**Table of maximum atomic spin moment, Fermi velocity and degree of spin polarisation near the Fermi level for crystals of two elements**

For 9 crystals of two elements, the table gives maximum atomic spin moment, Fermi velocity and degree of spin polarisation near the Fermi level as calculated with r2SCAN in the unnamed plane-wave code. All structures had first been relaxed, using PBEsol.

\begin{tabular}{lrrrr}
\hline
crystal & structure & max. spin moment of an atom (μB) & mean Fermi velocity (×10⁵ m/s) & degree of spin polarisation (\%) \\
\hline
CoAg & WC type & 1.980 & 5.732 & 47 \\
FeCo & Imma & 2.901 & 5.362 & 45 \\
CoCu & R-3m & 1.896 & 5.316 & 49 \\
GdCd & CsCl type & 7.363 & 4.919 & 1 \\
CoPt & CsCl type & 2.184 & 4.637 & 79 \\
CoW & R-3m & 1.564 & 4.599 & 16 \\
NiPd & CsCl type & 0.944 & 4.080 & 73 \\
TiAu & Pmma & 0.817 & 3.664 & 32 \\
Ni2Pt & Immm & 0.885 & 3.288 & 74 \\
\hline
\end{tabular}

Here the degree of spin polarisation near the Fermi level says little about the maximum atomic spin moment. Of all entries, CoPt has the highest degree of spin polarisation near the Fermi level (79 %) and GdCd the lowest (1 %).